Calculated degree of spin polarisation near the Fermi level, density and mean nearest-neighbour distance for crystals that contain cobalt

We calculated the degree of spin polarisation near the Fermi level, density and mean nearest-neighbour distance of 6 crystals that contain cobalt with PBE, using the unnamed code. The results are shown in the table below.

| crystal | structure | degree of spin polarisation (%) | density (g/cm³) | mean nearest-neighbour distance (Å) |
|---|---|---|---|---|
| Ce2ZrCoO6 | Fm-3m | 99.99 | 6.945 | 2.116 |
| SrCoO3 | cubic perovskite | 74.33 | 5.743 | 2.075 |
| Co4GeSn | P-6m2 | 52.91 | 9.232 | 2.423 |
| Hf2Co3Pt3B2 | P4mm | 41.08 | 14.075 | 2.178 |
| Sc2Co2N3Cl3 | P-6m2 | 36.10 | 3.877 | 2.162 |
| TaCo3Rh3W | P-4m2 | 10.06 | 13.306 | 2.607 |

There is a tendency in the table: where the degree of spin polarisation near the Fermi level is higher, the mean nearest-neighbour distance is usually smaller. It is a tendency, not a strict law, so some crystals may not follow it. We can see an exception when we compare Co4GeSn with Sc2Co2N3Cl3. Co4GeSn has the higher degree of spin polarisation near the Fermi level (52.91 % against 36.10 %), and yet its mean nearest-neighbour distance of 2.423 Å is larger than the 2.162 Å of Sc2Co2N3Cl3.